This table holds the estimated Vickers hardness, Debye temperature and bulk modulus for 13 crystals of 5 elements. None of it is measured: the numbers were computed with GFN1-xTB, using tblite 0.8.0.

```
crystal,structure,estimated Vickers hardness (GPa),elastic Debye temperature (K),bulk modulus (GPa)
Al4GaInB2P8,Pm,6,446.7,82.36
Al4Ga3InAs2P6,Cm,5,358.8,68.56
Al2Ga2InAsP4,Cm,5,358.2,69.49
Al2Ga4SbAs2P3,Cm,5,322.8,64.32
Al2Ga2SbAsP2,C2,5,320.9,67.56
Al2Ga2SbAsP2,Pm,5,320.8,66.07
Al2Ga5InSb2P6,Fmm2,5,318.9,67.69
Al5Ga2InAs6P2,Pm,4,308.1,65.02
Al3Ga2InAs3P3,P1,4,305.5,63.54
Al2Ga4SbAs3P2,Cm,4,300.1,63.18
AlGa3In2As3P3,Cm,4,294.5,65.54
Al2Ga2SbAs2P,P2,4,287.2,63.89
AlGa4InAs5P,Cm,4,278.8,62.00
```

No crystal in the table has a bulk modulus above that of Al4GaInB2P8 (82.36 GPa) or below that of AlGa4InAs5P (62.00 GPa). The bulk modulus and the estimated Vickers hardness mostly rise together here, with a few crystals out of step. An exception to watch for is AlGa3In2As3P3. Its bulk modulus of 65.54 GPa is above the 64.32 GPa of Al2Ga4SbAs2P3, and still its estimated Vickers hardness (4 GPa) is lower than that of Al2Ga4SbAs2P3 (5 GPa).